**Band gap, volume per atom and formation energy of crystals of space group Fm-3m that contain chlorine from calculation**

The table below lists the band gap, volume per atom and formation energy of 6 crystals of space group Fm-3m that contain chlorine, calculated at the WC level with SIESTA 5.4.2.

| crystal | band gap (eV) | volume per atom (Å³) | formation energy (eV/atom) |
|---|---|---|---|
| Ag2PtCl6 | 1.068 | 21.98 | −0.413 |
| Li2PtCl6 | 1.327 | 22.80 | −1.074 |
| K2PtCl6 | 1.563 | 25.36 | −1.412 |
| Rb2PtCl6 | 1.666 | 26.61 | −1.450 |
| K3GaCl6 | 3.361 | 28.62 | −1.858 |
| Cs3GaCl6 | 3.663 | 33.08 | −1.950 |

Sorting the crystals by formation energy gives exactly the reverse of their order by volume per atom, with no exception. The volume per atom is largest for Cs3GaCl6 (33.08 Å³) and smallest for Ag2PtCl6 (21.98 Å³).